Crystals of space group P-6m2 that contain nitrogen: calculated density of states near the Fermi level and lattice parameter a

For 6 crystals of space group P-6m2 that contain nitrogen, the following table gives the density of states near the Fermi level and lattice parameter a. These values come from calculations with rVV10, carried out in Quantum ESPRESSO 7.5.

```
crystal    DOS within 0.2 eV of the Fermi level (states/eV per atom)  a (Å)
MoBrN                                                          0.873  3.106
Al2B2SbN3                                                      0.519  3.803
TaVN2                                                          0.084  2.887
NbVN2                                                          0.144  2.889
VWN2                                                           0.527  2.852
BSbN2                                                          0.423  3.388
```

Knowing the density of states near the Fermi level of a crystal in this table tells us little about its lattice parameter a, since the two are not related in any evident way. Although Al2B2SbN3 and VWN2 hardly differ in density of states near the Fermi level (0.519 states/eV per atom and 0.527 states/eV per atom), they are clearly apart in lattice parameter a, the values being 3.803 Å for Al2B2SbN3 and 2.852 Å for VWN2. The two ends of the table in lattice parameter a are Al2B2SbN3, with 3.803 Å, and VWN2, with 2.852 Å, the former having the largest lattice parameter a and the latter the smallest lattice parameter a.